For 12 crystals of space group I4/mmm that contain oxygen, the band gap and lattice parameter a were computed at the optB88-vdW level with CP2K. The table gives the results.

| crystal | band gap (eV) | a (Å) |
|---|---|---|
| Sr2MoO4 | 0.0 | 3.93 |
| Sr2Ti2Sb2OF2 | 0.0 | 4.12 |
| Ba2PbO4 | 1.1 | 4.38 |
| Sn2Pb3O7 | 1.6 | 4.15 |
| Ba2TiO4 | 1.8 | 4.04 |
| Sr2TiO4 | 2.0 | 3.91 |
| Ba2SnO4 | 2.3 | 4.23 |
| Ba3Zr2O7 | 3.1 | 4.23 |
| Ba2ZrO4 | 3.1 | 4.22 |
| Sr2ZrO4 | 3.2 | 4.14 |
| Ba2HfO4 | 3.6 | 4.17 |
| Sr2HfO4 | 3.8 | 4.08 |

Across the table, the band gap and the lattice parameter a vary without a clear connection. Averaged over the 3 crystals that contain zirconium, the band gap is 3.1 eV. The remaining crystals average 1.8 eV. Along Ba2TiO4 1.8 eV, Ba2ZrO4 3.1 eV, Ba2HfO4 3.6 eV, where a single element moves down its group, the band gap rises steadily.